**Computed maximum shift of a host atom, defect formation energy and outward shift of the neighbours, point defects in crystals that contain antimony**

Below are maximum shift of a host atom, defect formation energy and outward shift of the neighbours of 7 point defects in crystals that contain antimony. All values come from PBE+D4 calculations run in CP2K 2026.2.

\begin{tabular}{lrrrrr}
\hline
crystal & crystal structure & defect & max. shift of a host atom (Å) & defect formation energy (eV) & mean outward shift of neighbours (Å) \\
\hline
AlIn3SbN3 & Pmm2 & Al-on-Sb antisite, cell of 32 atoms & 0.5 & 0.26 & -0.09 \\
BiSb3Te6 & Cm & Te vacancy (site 4 of 6), cell of 29 atoms & 0.2 & 1.33 & -0.13 \\
AlGaIn2Sb4 & P3m1 & Sb-on-Ga antisite, cell of 32 atoms & 0.3 & 1.42 & 0.23 \\
InSb3S6 & R3m & S vacancy (site 1 of 6), cell of 29 atoms & 0.2 & 1.53 & -0.15 \\
AlGaInSb3 & P3m1 & Al vacancy, cell of 23 atoms & 1.9 & 1.62 & -0.48 \\
LiSbSe2 & R-3m & Se vacancy, cell of 27 atoms & 0.2 & 1.95 & -0.03 \\
Al3Ga3Sb5P & P3m1 & Al vacancy (site 1 of 3), cell of 35 atoms & 0.7 & 3.00 & -0.06 \\
\hline
\end{tabular}

Across these entries the maximum shift of a host atom and the outward shift of the neighbours vary without a clear pattern between them. The outward shift of the neighbours is largest for the Sb-on-Ga antisite in AlGaIn2Sb4 and smallest for the Al vacancy in AlGaInSb3, at 0.23 Å and -0.48 Å. Neutral defects only, with the pure elements as the source and sink of atoms.